The table below lists the minimum direct gaps of 17 crystals that contain aluminium, calculated with r2SCANh in VASP 6.6.1. All structures were first relaxed with r2SCAN and then used unchanged in the calculations. The mean atomic mass in the table is not a calculated result but follows directly from the chemical formula.

| crystal | structure | mean atomic mass (u) | minimum direct gap (eV) |
|---|---|---|---|
| LaLuAl2O6 | P-3m1 | 46.38 | 5.2 |
| Sc2Al3InN6 | P-3m1 | 30.81 | 3.1 |
| AlGaIn2Sb4 | R3m | 101.67 | 0.5 |
| Al2SbAs | R3m | 62.66 | 1.3 |
| Al2SeS2 | Imm2 | 39.41 | 2.2 |
| LaAl2BiO6 | P-3m1 | 49.78 | 3.7 |
| AlP | zinc blende | 28.98 | 4.4 |
| ScAlN2 | P4/mmm | 24.99 | 1.8 |
| GaAlN2 | I-42d | 31.18 | 4.1 |
| GaAlP2 | I-42d | 39.66 | 2.4 |
| AlN | wurtzite | 20.49 | 5.6 |
| AlGaIn4As6 | Cm | 83.79 | 0.9 |
| Al4PN3 | Pm | 22.62 | 1.6 |
| AlBN2 | P3m1 | 16.45 | 6.5 |
| GaAlAs2 | I-42d | 61.64 | 2.2 |
| Sc2AlInN4 | C2/m | 35.97 | 2.9 |
| AlIn5Sb3As3 | P3m1 | 99.26 | 0.2 |

There is a broad tendency for a higher mean atomic mass to go with a smaller minimum direct gap. For LaLuAl2O6 and Al4PN3 the pattern is reversed: LaLuAl2O6 has the higher mean atomic mass (46.38 u vs 22.62 u) but the larger minimum direct gap (5.2 eV vs 1.6 eV). In the series GaAlN2 4.1 eV, GaAlP2 2.4 eV, GaAlAs2 2.2 eV, where only one element changes down a group, the minimum direct gap falls at every step. AlBN2 tops the table for minimum direct gap with 6.5 eV, while AlIn5Sb3As3 comes last with 0.2 eV.